Below are 7 crystals of space group P3m1. For each, the elastic constant C33 and basal-plane lattice thermal conductivity at 300 K were calculated. The calculations used PBEsol in VASP.

| crystal | C33 (GPa) | basal-plane lattice thermal conductivity at 300 K (W/(m K)) |
|---|---|---|
| GaAlP2 | 180.83 | 52.77 |
| AlBPN | 392.42 | 231.47 |
| CuSbS2 | 132.16 | 2.79 |
| GaB2As3 | 255.15 | 67.81 |
| GaInP2 | 159.93 | 42.72 |
| LaYO3 | 151.90 | 4.89 |
| MgBeCdS3 | 143.17 | 7.34 |

The elastic constant C33 is highest for AlBPN and lowest for CuSbS2. The values are 392.42 GPa and 132.16 GPa. The basal-plane lattice thermal conductivity at 300 K tends to follow the elastic constant C33. It is mostly higher where the elastic constant C33 is higher. Check LaYO3 and MgBeCdS3 for yourself. LaYO3 has the higher elastic constant C33 (151.90 GPa, against 143.17 GPa for MgBeCdS3), yet its basal-plane lattice thermal conductivity at 300 K (4.89 W/(m K)) is lower than that of MgBeCdS3 (7.34 W/(m K)).